Below are Poisson's ratio, transverse speed of sound, elastic constant C13 and maximum zone-centre phonon frequency without LO shift for 9 crystals of space group P4/mmm. All numbers come from our own PET-MAD-S 1.6 calculations in UPET.

\begin{tabular}{lrrrr}
\hline
crystal & Poisson's ratio & transverse speed of sound (km/s) & C13 (GPa) & max. phonon at Γ, no LO shift (cm⁻¹) \\
\hline
CsSnI2Br & 0.288 & 1.41 & 6.8 & 56 \\
NbCu2Pt & 0.413 & 1.64 & 151.8 & 212 \\
BaMg2Pb & 0.285 & 1.64 & 24.1 & 204 \\
Li4PbSe2I2 & 0.288 & 1.68 & 15.7 & 417 \\
Ti2TaMo3 & 0.394 & 1.97 & 131.6 & 268 \\
LuAlIn2 & 0.270 & 2.07 & 43.9 & 204 \\
CuSnPF & 0.292 & 2.52 & 34.1 & 398 \\
TaAl6W & 0.231 & 3.53 & 52.7 & 381 \\
NbMoC2 & 0.301 & 3.85 & 111.0 & 473 \\
\hline
\end{tabular}

NbMoC2 has the highest maximum zone-centre phonon frequency without LO shift in the table, at 473 cm⁻¹, and CsSnI2Br the lowest, at 56 cm⁻¹. The transverse speed of sound and the maximum zone-centre phonon frequency without LO shift tend to rise together here: a higher transverse speed of sound usually comes with a higher maximum zone-centre phonon frequency without LO shift. Compare LuAlIn2 with Li4PbSe2I2: the transverse speed of sound of LuAlIn2 is higher (2.07 km/s against 1.68 km/s), and still its maximum zone-centre phonon frequency without LO shift is lower, at 204 cm⁻¹ against 417 cm⁻¹.